### A table of gap between filled and empty levels and defect formation energy for point defects in crystals that contain oxygen

We look at 10 point defects in crystals that contain oxygen in this table. The columns hold the gap between filled and empty levels and defect formation energy. Every value was calculated with SIESTA 5.4.2 using PBE.

| crystal | crystal structure | defect | gap between filled and empty levels (eV) | defect formation energy (eV) |
|---|---|---|---|---|
| Sc2O3 | C2/m | O vacancy (site 1 of 5), cell of 44 atoms | 0.74 | 0.32 |
| Li16Nb2N8O | R-3 | Li interstitial, cell of 28 atoms | 0.00 | 2.38 |
| GeO2 | P4_2/mnm | O interstitial, −2% biaxial strain in the (001) plane, cell of 25 atoms | 1.28 | 6.07 |
| TaNbO5 | Pm | Nb-on-Ta antisite, cell of 28 atoms | 1.64 | 0.73 |
| GaBO3 | R-3c | Li interstitial, cell of 41 atoms | 0.00 | 1.70 |
| ScInSi2O7 | C2 | Li interstitial, cell of 34 atoms | 0.00 | −0.20 |
| HfO2 | – | Hf vacancy, sheet, cell of 35 atoms | 0.00 | 15.80 |
| HfSi2SnO8 | Cmm2 | O vacancy (site 3 of 4), cell of 23 atoms | 2.18 | 4.10 |
| HfCdO3 | R32 | Hf-on-Cd antisite, cell of 30 atoms | 0.17 | −3.32 |
| RbHf2AlS5O | Amm2 | S vacancy (next to 1 Al), cell of 29 atoms | 0.89 | 3.14 |

Now compare gap between filled and empty levels and defect formation energy. In this table there is no clear relation between them. We treat neutral defects only. Their energies assume the atoms come from, or go to, the pure elements.